# Calculated maximum atomic spin moment and maximum gap near the Fermi level for point defects in crystals that contain selenium

The table lists maximum atomic spin moment and maximum gap near the Fermi level for 6 point defects in crystals that contain selenium, calculated at the HISS level with the unnamed plane-wave code. The crystal structures were relaxed beforehand with HSE06.

| crystal | crystal structure | defect | max. spin moment of an atom (μB) | max. gap near the Fermi level (eV) |
|---|---|---|---|---|
| MgSe | zinc blende | close pair of Mn dopants, cell of 54 atoms | 4.6 | 3.654 |
| BaSc2Se4O12 | P-1 | Fe-doped, cell of 38 atoms | 3.1 | 3.504 |
| Ga2TeSe2 | I4_1md | Sb-doped, cell of 30 atoms | 0.4 | 1.573 |
| Ga2SeS2 | I4_1md | Ga vacancy, cell of 39 atoms | 0.4 | 2.182 |
| Mg2GaCuSe4 | I-42m | Cl-doped, cell of 40 atoms | 0.3 | 1.338 |
| ScSiSe3 | – | Tl-doped, sheet, cell of 40 atoms | 0.2 | 1.344 |

- The maximum gaps near the Fermi level span 1.338 eV (Cl-doped Mg2GaCuSe4) to 3.654 eV (MgSe (close pair of Mn dopants)).
- In general, the maximum atomic spin moment is larger where the maximum gap near the Fermi level is larger.
- The tendency does not hold for Tl-doped ScSiSe3 and Cl-doped Mg2GaCuSe4. With a larger maximum gap near the Fermi level (1.344 eV against 1.338 eV), Tl-doped ScSiSe3 still has a smaller maximum atomic spin moment (0.2 μB against 0.3 μB).